Computed distance to the site's neighbours and change in volume per atom for point defects in crystals that contain hafnium

We collect here the distance to the site's neighbours and change in volume per atom of 17 point defects in crystals that contain hafnium. PBE calculations in VASP provide every value.

<table>
<tr><th>crystal</th><th>crystal structure</th><th>defect</th><th>mean distance to neighbours (Å)</th><th>change in volume (%)</th></tr>
<tr><td>HfPd2</td><td>I4/mmm</td><td>11.1% Y, +2.4% biaxial strain in the (001) plane</td><td>2.919</td><td>0.776</td></tr>
<tr><td>HfPtSi</td><td>Pnma</td><td>In-doped, cell of 24 atoms</td><td>2.796</td><td>2.719</td></tr>
<tr><td>HfTiSi2</td><td>Pmc2_1</td><td>12.5% Ta</td><td>2.714</td><td>-0.018</td></tr>
<tr><td>Hf4Ti4Si5</td><td>Cmmm</td><td>Ga-doped, cell of 26 atoms</td><td>2.713</td><td>0.457</td></tr>
<tr><td>HfNi3</td><td>P6_3/mmc</td><td>Sb-doped, cell of 24 atoms</td><td>2.657</td><td>0.131</td></tr>
<tr><td>HfSiO4</td><td>Cmmm</td><td>25% Cl</td><td>2.646</td><td>28.705</td></tr>
<tr><td>Ba2ZrHfO6</td><td>P4/mmm</td><td>8.33% Cl</td><td>2.532</td><td>5.176</td></tr>
<tr><td>ZrHfCo4Si4</td><td>P4/mmm</td><td>12.5% Al</td><td>2.400</td><td>1.990</td></tr>
<tr><td>Zr3HfN4</td><td>Pmmm</td><td>O-doped, cell of 32 atoms</td><td>2.369</td><td>0.114</td></tr>
<tr><td>ZrHf6C7</td><td>R-3m</td><td>5.56% Sc</td><td>2.349</td><td>0.044</td></tr>
<tr><td>HfNbC2</td><td>R-3m</td><td>B-doped, cell of 28 atoms</td><td>2.310</td><td>0.674</td></tr>
<tr><td>Zr7HfN8</td><td>C2/m</td><td>12.5% C</td><td>2.285</td><td>1.026</td></tr>
<tr><td>ZrHf3N4</td><td>Pm-3m</td><td>6.25% C</td><td>2.259</td><td>0.501</td></tr>
<tr><td>HfO2</td><td>P4_2/nmc</td><td>25% N, +1% biaxial strain in the (001) plane</td><td>2.150</td><td>1.264</td></tr>
<tr><td>HfZn2O4</td><td>spinel</td><td>Y-doped, cell of 28 atoms</td><td>2.136</td><td>1.763</td></tr>
<tr><td>HfGeO4</td><td>Cmmm</td><td>12.5% N</td><td>2.057</td><td>1.499</td></tr>
<tr><td>HfNbSi2O8</td><td>I-4m2</td><td>Al-doped, cell of 36 atoms</td><td>1.739</td><td>0.053</td></tr>
</table>

At the top of the range in change in volume per atom stands HfSiO4 with 25% Cl with 28.705 %. At the bottom stands HfTiSi2 with 12.5% Ta with -0.018 %. We find no clear connection between the change in volume per atom and the distance to the site's neighbours among these crystals.